The table below holds calculated values of volume per atom and density for 6 crystals that contain ruthenium. All of them come from PBE runs in the unnamed code.

```
crystal	structure	volume per atom (Å³)	density (g/cm³)
Ir2Ru3	P6_3/mmc	14.11	16.18
Ru2S	antifluorite	14.06	9.22
Ru4B	P6/mmm	17.57	7.85
Ga3IrRu	P6/mmm	22.02	7.58
K2MnRu2	Ibam	23.79	4.68
RuSi6	P-3m1	19.42	3.29
```

In most pairs of crystals, the one with the larger volume per atom has the lower density. Ir2Ru3 breaks the pattern relative to Ru2S. Its volume per atom is larger (14.11 Å³ against 14.06 Å³), and still its density is higher (16.18 g/cm³ against 9.22 g/cm³). The mean atomic mass explains the result. For Ir2Ru3 it is 138 u, for Ru2S only 78 u. This difference more than makes up for the larger volume per atom of Ir2Ru3, so Ir2Ru3 has the higher density. The volume per atom barely separates Ir2Ru3 (14.11 Å³) from Ru2S (14.06 Å³), while the density does: 16.18 g/cm³ against 9.22 g/cm³. Of all entries, K2MnRu2 reaches the largest volume per atom (23.79 Å³), while Ru2S stays at the smallest (14.06 Å³).